Crystals that contain strontium and their calculated band gap, volume per atom and density

The band gap, volume per atom and density of 12 crystals that contain strontium were calculated with PBEsol+U, using VASP, and are collected in the table. The mean atomic mass follows from the formula alone and was not calculated.

```
crystal     structure  band gap (eV)  mean atomic mass (u)  volume per atom (Å³)  density (g/cm³)
SrLa             Cmmm            0.0                 113.3                  41.3            4.550
BaSrZrTiO6      F-43m            2.7                  46.0                  13.4            5.717
SrEu             Cmmm            0.0                 119.8                  47.8            4.166
SrTi3O6        P4/mmm            0.9                  32.7                  11.8            4.622
SrHfO3         I4/mcm            4.1                  62.8                  13.4            7.765
SrEuMg4Sb4       P2/m            0.6                  82.4                  29.4            4.653
SrCa           P4/mmm            0.0                  63.8                  46.1            2.300
SrY              Cmmm            0.0                  88.3                  38.1            3.845
SrTiO3         I4/mcm            2.3                  36.7                  12.1            5.030
SrMnO3       P6_3/mmc            1.6                  38.1                  12.4            5.117
Sr2ZrTiO6      P4/mmm            2.6                  41.0                  13.1            5.218
Sr2Ti2O5       P4/mmm            0.0                  39.0                  13.2            4.922
```

Separating the 7 crystals that contain oxygen from the others gives mean band gap values of 2.0 eV and 0.1 eV, respectively. In most cases, the band gap is larger where the density is higher. Comparing Sr2Ti2O5 with SrTi3O6 gives a counterexample. The density of Sr2Ti2O5 (4.922 g/cm³) exceeds that of SrTi3O6 (4.622 g/cm³), while the band gap of Sr2Ti2O5 (0.0 eV) is smaller than that of SrTi3O6 (0.9 eV).